We use SIESTA 5.4.2 to calculate, with RPBE, the band gap, density and mean nearest-neighbour distance of 14 crystals of space group R3m. The table collects the results.

```
crystal	band gap (eV)	density (g/cm³)	mean nearest-neighbour distance (Å)
GeSiC2	0.5	4.260	1.7930
GePbC2	0.0	6.619	1.8894
AlGaO3	2.7	4.764	1.9181
ScAlN2	3.0	3.231	1.9722
MgHfZn3O6	2.0	5.948	2.0415
Al2PN	0.0	2.636	2.0534
BaTiO3	2.8	5.550	2.0538
GaAlP2	1.7	3.063	2.4012
Al2AsP	1.5	2.906	2.4366
Ga3InP4	0.9	4.004	2.4371
ZnCdSeS	1.3	4.683	2.4638
Mg4Se3S	2.7	2.782	2.5868
Hg5TeSe2S2	0.0	6.946	2.7118
CsLaNF	1.8	5.236	2.7217
```

The mean nearest-neighbour distance is largest for CsLaNF and smallest for GeSiC2: 2.7217 Å against 1.7930 Å. In this table, the mean nearest-neighbour distance and the density show no clear relation. Al2PN and BaTiO3 have nearly the same mean nearest-neighbour distance, 2.0534 Å and 2.0538 Å, yet their density differs clearly: 2.636 g/cm³ against 5.550 g/cm³. Band gaps calculated with RPBE are usually smaller than measured ones.